Calculated values of elastic constant C11, elastic constant C33 and minimum optical phonon frequency for 9 crystals that contain arsenic are collected in the table. The calculations used MACE-MPA-0 in MACE 0.3.16. Unlike the other columns, the mean atomic mass comes from the formula, not from the calculations.

| crystal | C11 (GPa) | mean atomic mass (u) | C33 (GPa) | min. optical phonon at Γ (cm⁻¹) |
|---|---|---|---|---|
| BAs (wurtzite) | 268.69 | 42.9 | 369.72 | 135.7 |
| AlB3As2N2 (P3m1) | 130.67 | 29.7 | 357.43 | 76.2 |
| Ni2SbAs (P-6m2) | 187.66 | 78.5 | 183.88 | 116.7 |
| Ga2AsN (P3m1) | 114.57 | 57.1 | 153.04 | 81.0 |
| Al3In3AsP5 (P3m1) | 124.05 | 54.6 | 144.17 | 38.8 |
| Fe2SbAsO6 (R3m) | 165.95 | 40.4 | 98.62 | 38.6 |
| Ga3SbAs4 (P3m1) | 84.97 | 78.8 | 75.12 | 12.8 |
| Cd2AsBr (R-3m) | 56.90 | 94.9 | 63.62 | −43.5 |
| NaHgAs3O6 (R3) | 17.72 | 49.5 | 46.00 | 37.9 |

At the top of the range, BAs reaches a minimum optical phonon frequency of 135.7 cm⁻¹. At the bottom stands Cd2AsBr with −43.5 cm⁻¹. On the whole, the crystals with a higher minimum optical phonon frequency are also those with a higher elastic constant C33, with some exceptions. Compare Ni2SbAs with AlB3As2N2: Ni2SbAs has the higher minimum optical phonon frequency, 116.7 cm⁻¹ against 76.2 cm⁻¹, and still its elastic constant C33 (183.88 GPa) is lower than that of AlB3As2N2 (357.43 GPa).

Where the table gives a phonon frequency below zero, that frequency is in fact imaginary, so the structure cannot be stable in this form.